## Single layers that contain sulfur: calculated ionisation energy and minimum direct gap

Listed here are 15 single layers that contain sulfur together with their ionisation energy and minimum direct gap, as calculated in CP2K 2026.2 at the rev-vdW-DF2 level. These calculations start from structures that had already been relaxed with PBE+D3(BJ).

| crystal | ionisation energy (eV) | minimum direct gap (eV) |
|---|---|---|
| ZnPS3 | 6.0 | 2.473 |
| HfS2 | 6.6 | 2.129 |
| PtS2 | 6.4 | 1.923 |
| MoS2 | 6.1 | 1.800 |
| In3Se2S | 6.2 | 1.702 |
| ZrHfSn2S8 | 6.8 | 1.569 |
| NbReWS6 | 5.9 | 1.442 |
| ReSeS | 5.4 | 1.377 |
| Zr2HfS6 | 6.7 | 1.247 |
| ZrHf3S8 | 6.6 | 1.190 |
| Pt3SnSe6S2 | 5.6 | 1.135 |
| HfPtS4 | 6.1 | 1.130 |
| Hf3Se5S | 5.8 | 0.871 |
| ZrSnS4 | 6.8 | 0.823 |
| Hf3TiS8 | 6.4 | 0.639 |

Of the crystals listed, ZnPS3 has the largest minimum direct gap (2.473 eV) and Hf3TiS8 the smallest (0.639 eV). Within this set, the minimum direct gap and the ionisation energy vary largely independently of each other.